### Crystals that contain tellurium, densities

For 9 crystals that contain tellurium I calculated the densities with r2SCAN+rVV10, using the unnamed code. The results are in the table below. The mean atomic mass is not a calculated result. It follows from the formula.

| crystal | density (g/cm³) | mean atomic mass (u) |
|---|---|---|
| TiTe2 (CdI2 type) | 6.2 | 101.02 |
| ZnHg2Te3 (P6/mmm) | 7.3 | 141.56 |
| SnTe2 (I4_1/amd) | 6.7 | 124.64 |
| PbTe (rock salt) | 8.1 | 167.40 |
| TeO3 (C2/m) | 5.4 | 43.90 |
| NbTe2 (C2/m) | 7.2 | 116.04 |
| Bi2Te3 (tetradymite) | 7.6 | 160.15 |
| CdTe (CsCl type) | 7.7 | 120.00 |
| GeSb2Te4 (P2/m) | 6.3 | 118.08 |

Density ranges from 5.4 g/cm³ for TeO3 up to 8.1 g/cm³ for PbTe. Sorting by mean atomic mass puts the crystals roughly, but not exactly, in order of rising density. One exception is ZnHg2Te3: its mean atomic mass is higher than that of CdTe (141.56 u against 120.00 u), yet its density is lower (7.3 g/cm³ against 7.7 g/cm³). Volume per atom: 32.22 Å³ for ZnHg2Te3, 26.05 Å³ for CdTe. This is why ZnHg2Te3 ends up less dense despite its heavier atoms. Density is mass per atom divided by volume per atom, and the volume ratio wins.